The table reports distance to the site's neighbours, substitution energy and change in volume per atom for 11 point defects in crystals that contain arsenic. These values were not measured but calculated, with PET-MAD-S 1.6 in UPET.

| crystal | crystal structure | defect | mean distance to neighbours (Å) | substitution energy (eV) | change in volume (%) |
|---|---|---|---|---|---|
| Ga3In3As4P2 | C222 | N-doped, cell of 24 atoms | 2.169 | 1.40 | -4.11 |
| In2Pt8As | P4/mmm | Ga-doped, cell of 44 atoms | 2.797 | 0.06 | -0.67 |
| BaPd2As2 | I4/mmm | K-doped, cell of 25 atoms | 3.509 | 1.85 | -0.59 |
| GaAs | NiAs type | Si-doped, cell of 36 atoms | 2.596 | 0.51 | -0.55 |
| NbAs | WC type | Ta-doped, cell of 36 atoms | 2.628 | 0.33 | -0.02 |
| InPd5As | P4/mmm | Ga-doped, cell of 28 atoms | 2.511 | -0.17 | -0.01 |
| Al4AsP3 | Amm2 | Mg-doped, −1.2% biaxial strain in the (001) plane, cell of 32 atoms | 2.492 | 0.68 | 0.87 |
| AlGa3SbAs3 | Amm2 | Hg-doped, cell of 32 atoms | 2.623 | 1.34 | 1.03 |
| AlGa2SbAs2 | P3m1 | Cd-doped, cell of 24 atoms | 2.640 | 0.81 | 1.36 |
| B5As2P3 | Imm2 | Se-doped, cell of 30 atoms | 2.108 | 1.09 | 1.40 |
| Al2Ga4As5N | Pm | Sn-doped, cell of 24 atoms | 2.553 | 1.07 | 2.48 |

The substitution energy is highest for K-doped BaPd2As2 (1.85 eV) and lowest for Ga-doped InPd5As (-0.17 eV). Within this set, the substitution energy cannot be inferred from the distance to the site's neighbours, as no clear trend connects the two. A similar distance to the site's neighbours does not imply a similar substitution energy, as shown by Ga-doped InPd5As (2.511 Å, -0.17 eV) and Mg-doped Al4AsP3 (2.492 Å, 0.68 eV).

Only neutral defects are considered, with energies referred to the pure elements as the source and sink of atoms.